## Results for crystals that contain cobalt: net spin moments per atom

For 17 crystals that contain cobalt, the net spin moments per atom were computed at the LDA level in FLEUR and are listed here. Before these calculations, all structures had already been relaxed with PBE. The column for mean atomic mass came from the formula alone, not from the calculations.

```json
[
  {"crystal": "FeCo (C2/m)", "mean atomic mass (u)": 57.4, "net moment per atom (μB)": 2.1},
  {"crystal": "Co9Rh2Ir (P-62m)", "mean atomic mass (u)": 77.4, "net moment per atom (μB)": 1.3},
  {"crystal": "FeCo2Ni (P3m1)", "mean atomic mass (u)": 58.1, "net moment per atom (μB)": 1.5},
  {"crystal": "MnFe2CoNi8 (P4mm)", "mean atomic mass (u)": 57.9, "net moment per atom (μB)": 1.2},
  {"crystal": "FeCo2Si (Heusler)", "mean atomic mass (u)": 50.4, "net moment per atom (μB)": 1.3},
  {"crystal": "CoNiCu2 (P3m1)", "mean atomic mass (u)": 61.2, "net moment per atom (μB)": 0.5},
  {"crystal": "TiAlCo4 (F-43m)", "mean atomic mass (u)": 51.8, "net moment per atom (μB)": 0.0},
  {"crystal": "DyCoSi (Pnma)", "mean atomic mass (u)": 83.2, "net moment per atom (μB)": 1.6},
  {"crystal": "MnCo2Pt (P4mm)", "mean atomic mass (u)": 92.0, "net moment per atom (μB)": 1.6},
  {"crystal": "Li2CoCl4 (Cmmm)", "mean atomic mass (u)": 30.7, "net moment per atom (μB)": 0.4},
  {"crystal": "FeCoNi (I4mm)", "mean atomic mass (u)": 57.8, "net moment per atom (μB)": 1.6},
  {"crystal": "Co2Pd (C2/m)", "mean atomic mass (u)": 74.8, "net moment per atom (μB)": 1.3},
  {"crystal": "Co2SiGe (P4/mmm)", "mean atomic mass (u)": 54.6, "net moment per atom (μB)": 0.2},
  {"crystal": "FeCo (CsCl type)", "mean atomic mass (u)": 57.4, "net moment per atom (μB)": 2.2},
  {"crystal": "Fe4CoNi2Pt (P4mm)", "mean atomic mass (u)": 74.3, "net moment per atom (μB)": 1.8},
  {"crystal": "Pr2Co2I (P6_3/mmc)", "mean atomic mass (u)": 105.3, "net moment per atom (μB)": 0.0},
  {"crystal": "Ba2CoMoO6 (Fm-3m)", "mean atomic mass (u)": 52.6, "net moment per atom (μB)": 0.3}
]
```

The mean atomic mass hardly separated MnFe2CoNi8 (57.9 u) from FeCo (CsCl type) (57.4 u). The net spin moment per atom did: 1.2 μB for MnFe2CoNi8, 2.2 μB for FeCo (CsCl type). The net spin moment per atom did not follow the mean atomic mass in any clear way here. For the 7 crystals that contain iron, the mean net spin moment per atom came to 1.7 μB, compared with 0.7 μB for the others.

Whether all of these crystals can actually be made was not shown by the calculations, and some exist only on paper.